### Gap between filled and empty levels and maximum atomic spin moment of point defects in crystals that contain oxygen

This table holds gap between filled and empty levels and maximum atomic spin moment for 6 point defects in crystals that contain oxygen. The calculations used PBE as implemented in Quantum ESPRESSO.

```
crystal	crystal structure	defect	gap between filled and empty levels (eV)	max. spin moment of an atom (μB)
Al2Ga2SnO8	C2/m	4.17% P	1.2	0.4
LuAl2GaO6	R3	Cd-doped, cell of 40 atoms	0.0	0.1
Mn3O4	I4_1/amd	Cd-doped, cell of 28 atoms	0.2	3.8
NbVO5	Cc	V vacancy, cell of 27 atoms	1.1	0.3
Ta2O5	Pmmn	5% N	1.0	0.5
MgZnO2	P3m1	16.7% N, +2.4% biaxial strain in the (0001) plane	0.0	0.5
```

We see no clear link between the maximum atomic spin moment and the gap between filled and empty levels here.